Calculated band gap and ionisation energy for films that contain sulfur

This table covers 7 films that contain sulfur. It shows band gap and ionisation energy. Each value is an HSEsol result from the unnamed code. Structure relaxation was done separately, with PBE.

| crystal | crystal structure | film | band gap (eV) | ionisation energy (eV) |
|---|---|---|---|---|
| PbS(001) | rock salt | 15.0 Å | 1.270 | 4.8 |
| ZnS(10-10) | P6_3mc | 13.3 Å | 2.872 | 6.5 |
| Zn2Cd3S5(010) | Cm | 4.0 Å | 3.263 | 6.7 |
| ZnHg2SeS2(11-20) | P3m1 | 8.3 Å | 1.726 | 6.2 |
| Li5Ga5Te8S2(11-20) | – | 11 Å, S at the surface | 1.478 | 5.7 |
| SnPb4S5(100) | I4/mmm | 8.5 Å | 1.695 | 4.9 |
| Si2SO3(100) | – | 8 Å, S at the surface | 1.598 | 5.0 |

Of all the crystals here, Zn2Cd3S5(010) has the largest band gap. Its value is 3.263 eV. The smallest band gap is that of PbS(001), 1.270 eV. In most cases, the ionisation energy is higher when the band gap is larger. This is a tendency, not a law.

Not every crystal fits. SnPb4S5(100) has a larger band gap than Li5Ga5Te8S2(11-20) (1.695 eV against 1.478 eV), but a lower ionisation energy (4.9 eV against 5.7 eV). The 3 crystals that contain zinc have a mean band gap of 2.620 eV. The others average 1.510 eV. ZnHg2SeS2(11-20) and SnPb4S5(100) have nearly the same band gap, 1.726 eV and 1.695 eV. Their ionisation energy differs clearly: 6.2 eV against 4.9 eV.